**Density, mean nearest-neighbour distance and band gap for a set of crystals that contain gallium**

Collected here are the density, mean nearest-neighbour distance and band gap of 16 crystals that contain gallium, as obtained from LDA calculations in VASP.

| crystal | structure | density (g/cm³) | mean nearest-neighbour distance (Å) | band gap (eV) |
|---|---|---|---|---|
| LiGaO2 | R-3m | 5.3 | 2.02 | 4.3 |
| Mg2Sc2AlGaO8 | Pm | 4.0 | 1.93 | 3.8 |
| AlGaO3 | Cm | 4.9 | 1.81 | 3.4 |
| ZnAlGaS4 | I-4 | 3.5 | 2.26 | 2.9 |
| GaBN2 | P-62m | 4.1 | 1.55 | 2.1 |
| ScAl2GaN4 | R-3m | 5.1 | 2.07 | 1.1 |
| YAlGa2N4 | P2/m | 6.3 | 2.07 | 1.0 |
| GaAgO2 | R-3m | 7.5 | 2.00 | 0.8 |
| Ga3SbP2 | Imm2 | 4.9 | 2.38 | 0.6 |
| GaInAg2Te4 | Aem2 | 6.2 | 2.66 | 0.0 |
| GaSn2 | fluorite | 6.7 | 2.92 | 0.0 |
| LiGaAuPt | F-43m | 13.3 | 2.67 | 0.0 |
| AlGaAg2Te4 | P3m1 | 5.8 | 2.61 | 0.0 |
| GaFeAg2Te4 | I-4 | 6.4 | 2.55 | 0.0 |
| Ga2SeO2 | I4/mmm | 6.5 | 2.18 | 0.0 |
| Ga2SbAs | P-4m2 | 5.6 | 2.50 | 0.0 |

With 13.3 g/cm³, LiGaAuPt shows the highest density of the set, whereas ZnAlGaS4, at 3.5 g/cm³, shows the lowest density. In most cases, a crystal with a higher density has a smaller band gap. An exception to the tendency is found in GaAgO2 and GaInAg2Te4, where the density is higher for GaAgO2 (7.5 g/cm³ versus 6.2 g/cm³) while the band gap of GaAgO2 is larger (0.8 eV versus 0.0 eV). With LDA, calculated volumes are usually a little too small, and the densities correspondingly a little too high.